The table below collects the density of states near the Fermi level, change in volume per atom and distance to the site's neighbours of 8 point defects in crystals that contain silver, all of which were calculated at the PBEsol level with SIESTA 5.4.2.

```
crystal      crystal structure    defect  DOS within 0.4 eV of the Fermi level (states/eV per atom)  change in volume (%)  mean distance to neighbours (Å)
Al3Cu3AgPt5               P2/m    10% Au                                                      0.252                  0.81                            2.739
AlCu2Ag                   P2/m    25% Au                                                      0.271                  0.28                            2.693
Al2CuAg                   Pmm2  12.5% In                                                      0.297                  1.90                            2.846
Al4Ag3                  I4/mmm  6.67% Au                                                      0.299                  0.19                            2.881
In2Ag                   I4/mcm    25% Cd                                                      0.374                 -2.37                            3.322
VAgSeO                    Pmm2     25% N                                                      0.444                  1.32                            1.826
CoAgAs4                   R-3m    25% Ge                                                      0.489                 -1.18                            2.745
SrAg2                     Imma    25% La                                                      0.502                 -1.33                            3.507
```

Taken together, the entries show the change in volume per atom falling as the distance to the site's neighbours grows in most cases, so that a larger distance to the site's neighbours mostly goes with a smaller change in volume per atom. One pair that goes against it is Al2CuAg with 12.5% In and AlCu2Ag with 25% Au. Although Al2CuAg with 12.5% In has the larger distance to the site's neighbours, 2.846 Å compared with 2.693 Å, its change in volume per atom of 1.90 % is larger than the 0.28 % of AlCu2Ag with 25% Au. The largest change in volume per atom in the set belongs to Al2CuAg with 12.5% In (1.90 %), and the smallest to In2Ag with 25% Cd (-2.37 %). The 4 crystals that contain aluminium have a mean change in volume per atom of 0.80 %, compared with -0.89 % for the remainder.